The following table holds results for 10 crystals of space group Amm2, namely their volume per atom and density. These were computed with PBE in VASP 6.6.1. No calculation is involved in the mean atomic mass, which is obtained from the formula.

```json
[
  {"crystal": "Bi2CS3", "volume per atom (Å³)": 24.58, "mean atomic mass (u)": 87.7, "density (g/cm³)": 5.924},
  {"crystal": "BeCdO2", "volume per atom (Å³)": 10.51, "mean atomic mass (u)": 38.4, "density (g/cm³)": 6.060},
  {"crystal": "SrLaMg6", "volume per atom (Å³)": 29.13, "mean atomic mass (u)": 46.5, "density (g/cm³)": 2.653},
  {"crystal": "AlB3P4", "volume per atom (Å³)": 13.99, "mean atomic mass (u)": 22.9, "density (g/cm³)": 2.720},
  {"crystal": "NiH2Cl", "volume per atom (Å³)": 15.80, "mean atomic mass (u)": 24.0, "density (g/cm³)": 2.527},
  {"crystal": "Al6W", "volume per atom (Å³)": 20.41, "mean atomic mass (u)": 49.4, "density (g/cm³)": 4.018},
  {"crystal": "CsSrMg6", "volume per atom (Å³)": 33.35, "mean atomic mass (u)": 45.8, "density (g/cm³)": 2.280},
  {"crystal": "LiH5", "volume per atom (Å³)": 5.25, "mean atomic mass (u)": 2.0, "density (g/cm³)": 0.632},
  {"crystal": "BaMg6Cd", "volume per atom (Å³)": 27.65, "mean atomic mass (u)": 49.4, "density (g/cm³)": 2.969},
  {"crystal": "In3Sb2As", "volume per atom (Å³)": 30.25, "mean atomic mass (u)": 110.5, "density (g/cm³)": 6.065}
]
```

- Across most of the table, the crystals with a larger volume per atom are also the ones with a higher mean atomic mass.
- This does not hold for CsSrMg6 and Bi2CS3. Although CsSrMg6 has the larger volume per atom of the two (33.35 Å³ against 24.58 Å³), its mean atomic mass is lower, at 45.8 u against 87.7 u.
- Taken together, the 3 crystals in the table that contain magnesium have a mean volume per atom of 30.04 Å³. For the other crystals, the mean is 17.26 Å³.

The densities here are likely slightly too low, since PBE usually gives volumes slightly larger than measured.